## Calculated minimum direct gap and mean nearest-neighbour distance of films that contain mercury

The table lists the minimum direct gap and mean nearest-neighbour distance of 12 films that contain mercury, calculated with PBEsol in GPAW 26.7.0.

```
crystal           crystal structure                    film  minimum direct gap (eV)  mean nearest-neighbour distance (Å)
CdHgS2(11-20)                     –   8 Å, S at the surface                     1.37                                 2.48
Zn2HgSe3(100)                  Imm2                   4.1 Å                     1.86                                 2.41
MgHg2SeS2(100)                I-4m2                   6.3 Å                     1.08                                 2.49
Zn2HgTe3(11-20)                P3m1                   4.4 Å                     1.92                                 2.59
KHgSe(001)                        –   7 Å, K at the surface                     1.18                                 2.93
ZnCdHgTe3(010)                 Imm2                   9.0 Å                     1.15                                 2.68
CsHgSe(001)                       –  7 Å, Cs at the surface                     1.22                                 2.96
MgHg2Te3(100)                 I-4m2                   9.2 Å                     1.07                                 2.76
HgTe(10-10)                wurtzite                  16.0 Å                     0.23                                 2.78
Cd5HgTe3Se3(010)                 Cm                  20.0 Å                     0.55                                 2.66
TlHgSe(001)                       –  7 Å, Tl at the surface                     0.47                                 2.91
HgSnN2(11-20)                  P3m1                   7.1 Å                     0.23                                 2.07
```

Averaged over the 3 crystals that contain zinc, the minimum direct gap is 1.64 eV. The remaining crystals average 0.82 eV. No consistent trend connects the minimum direct gap with the mean nearest-neighbour distance here.